## Results for films with (100) faces: minimum direct gap and surface energy

The following table holds the minimum direct gap and surface energy of 15 films with (100) faces. All values come from calculations with r2SCAN+D3(BJ) in the unnamed code.

```
crystal          crystal structure    film  minimum direct gap (eV)  surface energy (J/m²)
GaAlN2(100)                  P-4m2   4.7 Å                    1.963                  2.588
ZrHfO4(100)                   Pmmn   5.4 Å                    3.051                  2.153
HfO2(100)                 P4_2/nmc   8.9 Å                    3.830                  1.946
SnO2(100)                   rutile   9.7 Å                    2.288                  1.658
AlGa4P5(100)                  Imm2   7.8 Å                    1.549                  1.100
Zn2GeSnAs4(100)                I-4  14.4 Å                    0.783                  1.049
La4S3N2(100)                  Pnnm   6.8 Å                    2.268                  0.961
ZrTiO4(100)                  I-4m2   7.8 Å                    3.710                  0.944
BaCdPF(100)                 P4/nmm   8.7 Å                    1.433                  0.872
ZrSO(100)                   P4/nmm   3.6 Å                    2.614                  0.653
CdSO4(100)                  Pmn2_1  16.3 Å                    4.120                  0.618
V2O5(100)                     Pmmn   3.5 Å                    2.776                  0.593
ZnCd2Se2S(100)               I-4m2  10.5 Å                    1.839                  0.541
Zn4CdTe4Se(100)               Imm2   8.6 Å                    2.196                  0.447
Ag2SnSeS2(100)              Cmc2_1  18.3 Å                    0.917                  0.334
```

CdSO4(100) gives the largest minimum direct gap, 4.120 eV. At the other end, Zn2GeSnAs4(100) gives 0.783 eV. We find no clear connection between the surface energy and the minimum direct gap here. Close values of the surface energy (0.961 J/m² for La4S3N2(100), 0.944 J/m² for ZrTiO4(100)) do not bring close values of the minimum direct gap, which are 2.268 eV and 3.710 eV. The mean minimum direct gap is 3.198 eV among the 7 crystals that contain oxygen and 1.619 eV among the others.